Calculations with PBEsol in SIESTA 5.4.2 gave the volume per atom and density of states near the Fermi level for 15 crystals of two elements, which are tabulated below. The column for mean atomic mass followed from the composition alone and did not depend on the calculations.

```
crystal     structure  volume per atom (Å³)  mean atomic mass (u)  DOS within 0.2 eV of the Fermi level (states/eV per atom)
SiC         NiAs type                 8.480                  20.0                                                      0.123
Al3Cu4         I4/mmm                12.688                  47.9                                                      0.191
Cu3Sn           Fm-3m                13.963                  77.3                                                      0.205
Cu3Au          I4/mmm                12.821                  96.9                                                      0.275
HgO         rock salt                14.126                 108.3                                                      0.372
Ga2Pt    antifluorite                17.520                 111.5                                                      0.389
GaS         rock salt                17.655                  50.9                                                      0.416
CaAg             Cmcm                25.380                  74.0                                                      0.564
AsTe        NiAs type                25.825                 101.3                                                      0.585
Ni3Sn      Cu3Au type                12.555                  73.7                                                      0.707
SrMg3        P6_3/mmc                29.143                  40.1                                                      0.714
Ta2Al3         I4/mmm                16.375                  88.6                                                      0.763
Co2Pt       CdI2 type                12.304                 104.3                                                      0.814
CoCu          WC type                10.895                  61.2                                                      1.042
TaW3       Cu3Au type                16.543                 183.1                                                      1.338
```

Among these crystals, the volume per atom was largest for SrMg3, with 29.143 Å³, and smallest for SiC, with 8.480 Å³. The volume per atom and the mean atomic mass did not follow each other in any evident way.

The mean volume per atom was 12.592 Å³ among the 4 crystals that contain copper and 17.810 Å³ among the others. For Ta2Al3 and TaW3, the volume per atom was almost equal (16.375 Å³ against 16.543 Å³), whereas the mean atomic mass differed clearly (88.6 u against 183.1 u).